For 8 films that contain gallium, the electron affinity, ionisation energy and band gap were calculated with HSE06@PBE, using GPAW 26.7.0. The results are collected in the following table. The crystal structures had been relaxed beforehand with LDA.

| crystal | crystal structure | film | electron affinity (eV) | ionisation energy (eV) | band gap (eV) |
|---|---|---|---|---|---|
| Ga3AsP2(11-20) | P3m1 | 3.9 Å | 3.437 | 5.853 | 2.416 |
| GaIn2P3(100) | Imm2 | 4.0 Å | 3.405 | 5.836 | 2.431 |
| GaAl3As4(010) | Cm | 8.0 Å | 3.539 | 5.819 | 2.280 |
| GaAs(10-10) | wurtzite | 3.4 Å | 3.134 | 5.661 | 2.527 |
| Ga2InAs3(100) | Imm2 | 4.1 Å | 3.360 | 5.527 | 2.166 |
| Ga2AsP(11-20) | R3m | 7.8 Å | 3.809 | 5.494 | 1.684 |
| AlGaInAs3(11-20) | – | 8 Å, As at the surface | 3.769 | 5.455 | 1.686 |
| GaSb(110) | zinc blende | 17.1 Å | 3.716 | 4.708 | 0.993 |

Of all the crystals listed, Ga2AsP(11-20) had the largest electron affinity and GaAs(10-10) the smallest. Where the electron affinity was larger, the band gap was mostly smaller. One exception was Ga3AsP2(11-20): its electron affinity was larger than that of Ga2InAs3(100) (3.437 eV against 3.360 eV), yet its band gap, 2.416 eV, was larger than the 2.166 eV of Ga2InAs3(100).